Results for crystals that contain lanthanum: band gaps

For 10 crystals that contain lanthanum, the band gaps were calculated with PBE, using CP2K, and are collected in the following table. All structures used here had first been relaxed with PBEsol. No calculation was needed for the mean atomic mass, since it follows from the formula. The band gaps given here were obtained with PBE, which usually gives smaller values than measurement.

| crystal | band gap (eV) | mean atomic mass (u) |
|---|---|---|
| LaY5Ta2O14 (C2/m) | 3.572 | 53.15 |
| La2Se2O (P2_1/c) | 2.066 | 90.35 |
| LaSc2GaO6 (R3) | 4.479 | 39.45 |
| LaAl2Pd2 (P4/nmm) | 0.000 | 81.14 |
| La3ScO6 (P3m1) | 3.415 | 55.77 |
| LaFeO3 (P3m1) | 0.761 | 48.55 |
| La2TiCuS6 (Fm-3m) | 0.000 | 58.16 |
| LaAgO2 (R-3m) | 3.042 | 69.69 |
| LaYSi2O7 (C2) | 4.917 | 36.00 |
| La3AlO6 (P3m1) | 2.606 | 53.97 |

The mean atomic mass and the band gap broadly run in opposite directions: the crystals with a higher mean atomic mass mostly have a smaller band gap. This does not hold for La3ScO6 and LaFeO3. The mean atomic mass of La3ScO6 is higher (55.77 u against 48.55 u), but its band gap is larger, at 3.415 eV against 0.761 eV. A further exception is found for La2Se2O and La2TiCuS6: La2Se2O has the higher mean atomic mass (90.35 u against 58.16 u), yet its band gap is larger than that of La2TiCuS6 (2.066 eV against 0.000 eV).